## Calculated basal-plane phonon-limited resistivity at 300 K and density of states near the Fermi level of crystals of space group P-62m

I calculated the basal-plane phonon-limited resistivity at 300 K and density of states near the Fermi level of 7 crystals of space group P-62m with PBEsol, using the unnamed plane-wave code, and the values are collected below. The mean atomic mass is not a calculated result but follows from the formula.

| crystal | basal-plane phonon-limited resistivity at 300 K (μΩ cm) | DOS within 0.2 eV of the Fermi level (states/eV per atom) | mean atomic mass (u) |
|---|---|---|---|
| AlAg5 | 6 | 0.3 | 94.39 |
| Ni2Si | 15 | 0.3 | 48.49 |
| AlAu5 | 12 | 0.3 | 168.64 |
| Zr3Al3Cu2Pd | 66 | 0.5 | 65.35 |
| CoRu2 | 31 | 1.2 | 87.02 |
| AlCu5 | 4 | 0.3 | 57.45 |
| PtRu2 | 26 | 1.2 | 132.41 |

- The highest basal-plane phonon-limited resistivity at 300 K I found is that of Zr3Al3Cu2Pd (66 μΩ cm). The lowest basal-plane phonon-limited resistivity at 300 K is that of AlCu5 (4 μΩ cm).
- Broadly, the density of states near the Fermi level rises with the basal-plane phonon-limited resistivity at 300 K across the table, though not in every case.
- This does not hold for Zr3Al3Cu2Pd and PtRu2. With 66 μΩ cm against 26 μΩ cm, Zr3Al3Cu2Pd has the higher basal-plane phonon-limited resistivity at 300 K, yet its density of states near the Fermi level is lower: 0.5 states/eV per atom against 1.2 states/eV per atom.